Calculations with PBE, performed in SIESTA, provide the volume per atom and density of the 8 crystals that contain indium shown below.

| crystal | structure | volume per atom (Å³) | density (g/cm³) |
|---|---|---|---|
| GaInAsP | I2_12_12_1 | 25.4 | 4.75 |
| Ca3In | Fm-3m | 32.8 | 2.97 |
| Al2GaInSe6 | R3 | 23.1 | 5.13 |
| Sc2AlInN4 | Imma | 11.3 | 5.27 |
| RbInPbP2 | P-4m2 | 37.8 | 4.13 |
| La4ScIn3O12 | P-1 | 14.4 | 6.56 |
| Y2In3N5 | I4/mmm | 14.0 | 7.03 |
| Na5In3O4 | Cmmm | 17.9 | 4.04 |

The highest density belongs to Y2In3N5 (7.03 g/cm³), the lowest to Ca3In (2.97 g/cm³). A larger volume per atom tends to go with a lower density, although the relation is not strict. Compared with Na5In3O4, GaInAsP has a larger volume per atom (25.4 Å³ versus 17.9 Å³) but a higher density (4.75 g/cm³ versus 4.04 g/cm³), contrary to the general pattern. Despite occupying more volume per atom, GaInAsP is denser than Na5In3O4. Its mean atomic mass of 73 u, compared with 44 u for Na5In3O4, accounts for this, since density is mean atomic mass over volume per atom. Measured volumes are usually a little smaller than those from PBE, so its densities are slightly too low.